For 15 crystals that contain tantalum, the table gives the densities of states near the Fermi level as calculated with rev-vdW-DF2. The calculations were run in VASP. The calculations start from structures that were relaxed earlier with PBEsol. The mean atomic mass in the table is not a result of the calculations. It follows directly from the chemical formula.

```
crystal    structure  mean atomic mass (u)  DOS within 0.2 eV of the Fermi level (states/eV per atom)
TiTaC2          R-3m                  63.2                                                      0.298
TiTa2VC4        P2/m                  63.6                                                      0.404
TaGe       NiAs type                 126.8                                                      0.489
Ta3Al4Ni2       C222                  85.4                                                      0.807
TaNbC2         P-6m2                  74.5                                                      0.815
TaAl6W          C2/m                  65.8                                                      0.408
TiTaSiGe        Pmmm                  82.4                                                      0.527
HfTaC2          R-3m                  95.9                                                      0.280
TaNb7         I4/mmm                 103.9                                                      1.492
SrCaTa2O6       Amm2                  58.6                                                      0.251
TaNbRu2         P2/m                 119.0                                                      0.554
TaVS5           I4mm                  56.0                                                      0.586
TaGe2         P6_222                 108.7                                                      0.381
TaCr4C5         R-3m                  44.9                                                      0.833
HfTaSi          Ima2                 129.2                                                      0.528
```

There is no clear connection here between the density of states near the Fermi level and the mean atomic mass. Taken together, the 3 crystals in the table that contain niobium have a mean density of states near the Fermi level of 0.954 states/eV per atom. For the other crystals, the mean is 0.483 states/eV per atom.